## Computed density and Young's modulus for crystals that contain yttrium

The table below gives density and Young's modulus for 14 crystals that contain yttrium. All values were obtained from optB88-vdW calculations carried out in CP2K.

| crystal | structure | density (g/cm³) | Young's modulus (GPa) |
|---|---|---|---|
| YB6 | Pm-3m | 3.7 | 206.14 |
| YAlInN3 | P3m1 | 6.2 | 189.59 |
| YPb3 | Cu3Au type | 9.8 | 19.43 |
| YIn | CsCl type | 6.4 | 53.60 |
| YAl | CsCl type | 4.1 | 83.26 |
| YS | rock salt | 4.8 | 119.35 |
| YAg | CsCl type | 6.8 | 77.32 |
| YScAlN3 | P3m1 | 4.9 | 272.45 |
| YGaN2 | P-4m2 | 5.2 | 91.10 |
| YZn | CsCl type | 5.6 | 82.79 |
| YH2 | fluorite | 4.4 | 138.39 |
| YIn3 | Cu3Au type | 7.1 | 62.19 |
| Y2Ge2Te5 | P-3m1 | 5.5 | 48.03 |
| YCd | CsCl type | 6.4 | 70.49 |

As a rule, though not without exceptions, the crystals with the higher densities show the lower Young's moduli. Compared with YAl, YAlInN3 has a higher density (6.2 g/cm³ versus 4.1 g/cm³) but a Young's modulus that is higher (189.59 GPa versus 83.26 GPa), contrary to the general tendency. Among these crystals, YPb3 has the highest density, 9.8 g/cm³, and YB6 the lowest, 3.7 g/cm³.